Table: density, mean nearest-neighbour distance and density of states near the Fermi level for crystals of space group P-3m1 that contain nitrogen

We calculate density, mean nearest-neighbour distance and density of states near the Fermi level for 9 crystals of space group P-3m1 that contain nitrogen with PBEsol, using VASP, and list them below. Unlike the other values, the mean atomic mass follows directly from the formula.

| crystal | density (g/cm³) | mean atomic mass (u) | mean nearest-neighbour distance (Å) | DOS within 0.2 eV of the Fermi level (states/eV per atom) |
|---|---|---|---|---|
| VFe2N3 | 7.0 | 34.11 | 2.0050 | 1.0 |
| TaMo2N3 | 11.3 | 69.15 | 2.1570 | 0.6 |
| Ti2WN3 | 9.4 | 53.60 | 2.1065 | 0.5 |
| ZrNb2N3 | 8.1 | 53.18 | 2.2079 | 0.4 |
| TiNb2CN2 | 7.4 | 45.62 | 2.1539 | 0.4 |
| Zr2HfN3 | 9.6 | 67.16 | 2.2512 | 0.3 |
| TiMoN2 | 7.4 | 42.96 | 2.1280 | 0.3 |
| ZrAlN2 | 5.9 | 36.55 | 2.1358 | 0.2 |
| Sc2BN3 | 4.3 | 23.79 | 2.0676 | 0.0 |

Of all entries, Sc2BN3 shows the lowest density, 4.3 g/cm³, and TaMo2N3 the highest density, 11.3 g/cm³. A higher mean atomic mass mostly goes with a higher density. Not every pair follows the rule. The mean atomic mass of ZrAlN2 is higher than that of VFe2N3, 36.55 u against 34.11 u, yet its density, 5.9 g/cm³, is lower than that of VFe2N3, 7.0 g/cm³. ZrAlN2 is less dense than VFe2N3 even with heavier atoms, because its atoms take up more room (10.365 Å³ against 8.115 Å³). Density divides mean atomic mass by volume per atom, and here the volume term wins.